# Calculated volume per atom and density of crystals of space group C2/m

Listed here are 9 crystals of space group C2/m with their volume per atom and density. The values were calculated with PBE, using VASP.

| crystal | volume per atom (Å³) | density (g/cm³) |
|---|---|---|
| Ba4ScNbSe8 | 31.11 | 5.0 |
| BaSb2 | 37.36 | 5.6 |
| Mn3CoTe4 | 21.54 | 7.1 |
| TiAg | 17.25 | 7.5 |
| Fe3Co | 10.63 | 8.8 |
| IrTe2 | 24.65 | 10.0 |
| TlAu7O4 | 19.73 | 11.6 |
| ZrTa4C5 | 11.54 | 12.6 |
| Pt6SiGe3 | 16.25 | 14.5 |

A larger volume per atom generally goes with a lower density in this table, with some exceptions. Compared with TiAg, IrTe2 has the larger volume per atom (24.65 Å³ against 17.25 Å³) and yet the higher density (10.0 g/cm³ against 7.5 g/cm³). Its atoms being heavier on average (149.1 u against 77.9 u), IrTe2 is denser than TiAg in spite of its larger volume per atom. Because density is mean atomic mass divided by volume per atom, the difference in mass decides the matter. The density ranges from 5.0 g/cm³ for Ba4ScNbSe8 to 14.5 g/cm³ for Pt6SiGe3.